**Silver-doped crystals: substitution energy, change in volume per atom and distance to the site's neighbours**

We calculated the substitution energy, change in volume per atom and distance to the site's neighbours of 18 silver-doped crystals. The method was PBE. The program was the unnamed code. The results are collected in the table below.

| crystal | crystal structure | defect | substitution energy (eV) | change in volume (%) | mean distance to neighbours (Å) |
|---|---|---|---|---|---|
| Pb6Te2SeS3 | P2/m | Ag-doped, cell of 24 atoms | 1.3 | −1.414 | 3.113 |
| Mg6AlSn | P-6m2 | Ag-doped, cell of 24 atoms | −0.2 | −1.203 | 3.093 |
| Cd8Au5 | I-43m | Ag-doped, cell of 26 atoms | 0.1 | 0.089 | 3.087 |
| LuInAu2 | Heusler | Ag-doped, cell of 32 atoms | 0.6 | 0.049 | 3.033 |
| GaHg2PtPb2 | R-3m | Ag-doped, cell of 24 atoms | 0.7 | 1.505 | 3.021 |
| TiPt | Pmma | Ag-doped, cell of 32 atoms | 2.0 | 0.508 | 2.855 |
| TaRe | Cmmm | Ag-doped, cell of 32 atoms | 1.8 | 0.546 | 2.838 |
| Al3CuPt | P3m1 | Ag-doped, +2% biaxial strain in the (0001) plane, cell of 45 atoms | 2.7 | 0.219 | 2.746 |
| ZnHg2Te3 | C2 | Ag-doped, cell of 24 atoms | 0.5 | −3.444 | 2.731 |
| TaCo2Ir | P4/mmm | Ag-doped, cell of 32 atoms | 2.0 | 0.484 | 2.685 |
| Al2Ir | P4/mmm | Ag-doped, cell of 24 atoms | 2.8 | 1.634 | 2.673 |
| MgZnSe2 | R3m | Ag-doped, cell of 28 atoms | 2.0 | 1.039 | 2.649 |
| FeNi4 | I4/m | Ag-doped, cell of 30 atoms | 1.2 | 2.106 | 2.592 |
| Zn7CdS8 | P3m1 | Ag-doped, cell of 64 atoms | 1.6 | −0.433 | 2.484 |
| Mg2Zn5O7 | R3m | Ag-doped, cell of 42 atoms | 3.8 | 1.355 | 2.235 |
| Mg3Zn5O8 | Cm | Ag-doped, cell of 32 atoms | 3.9 | 1.843 | 2.233 |
| MgZnO2 | P-4m2 | Ag-doped, cell of 32 atoms | 6.2 | 1.713 | 2.221 |
| CdCuF4 | I4/mcm | Ag-doped, cell of 24 atoms | 1.4 | 2.576 | 2.091 |

Now compare the distance to the site's neighbours with the change in volume per atom. Crystals with a larger distance to the site's neighbours mostly have a smaller change in volume per atom. This is a tendency, not a strict rule. Take Ag-doped GaHg2PtPb2 and Ag-doped Zn7CdS8 as a counterexample. Their distance to the site's neighbours values are 3.021 Å and 2.484 Å. Their change in volume per atom values are 1.505 % and −0.433 %. So Ag-doped GaHg2PtPb2 has the larger distance to the site's neighbours, but its change in volume per atom is larger. Let us start with the change in volume per atom. Ag-doped CdCuF4 has the largest change in volume per atom in the table, at 2.576 %. Ag-doped ZnHg2Te3 has the smallest, at −3.444 %.